Calculated lattice parameter b and minimum direct gap of crystals of space group Pm that contain selenium

Calculations with PBE+D3(BJ) in VASP 6.6.1 gave the lattice parameter b and minimum direct gap of 12 crystals of space group Pm that contain selenium, which the table reports.

| crystal | b (Å) | minimum direct gap (eV) |
|---|---|---|
| Sb3AsTe4Se2 | 4.135 | 0.20 |
| BiSb3Te2Se4 | 4.135 | 0.26 |
| TaVSe5 | 3.760 | 0.44 |
| Ga8Te2Se5S | 3.834 | 0.57 |
| PtSnSe2S2 | 3.722 | 0.58 |
| Hf4SeS7 | 3.615 | 0.78 |
| W3MoTe3Se5 | 3.361 | 0.78 |
| Al4Te2SeS | 3.866 | 0.99 |
| W4TeSe7 | 3.308 | 1.00 |
| Al8Se5S3 | 3.660 | 1.20 |
| WMoSe4 | 3.285 | 1.25 |
| Li2H2SeO | 3.709 | 2.59 |

For PtSnSe2S2 and Li2H2SeO, the lattice parameter b nearly coincides (3.722 Å, 3.709 Å), while the minimum direct gap separates them (0.58 eV, 2.59 eV). As a tendency, the crystals with the larger lattice parameters b have the smaller minimum direct gaps. Compared with PtSnSe2S2, Al4Te2SeS has a larger lattice parameter b (3.866 Å against 3.722 Å) but a minimum direct gap that is larger (0.99 eV against 0.58 eV). This pair runs against the tendency. The mean lattice parameter b is 3.318 Å among the 3 crystals that contain tungsten and 3.826 Å among the others.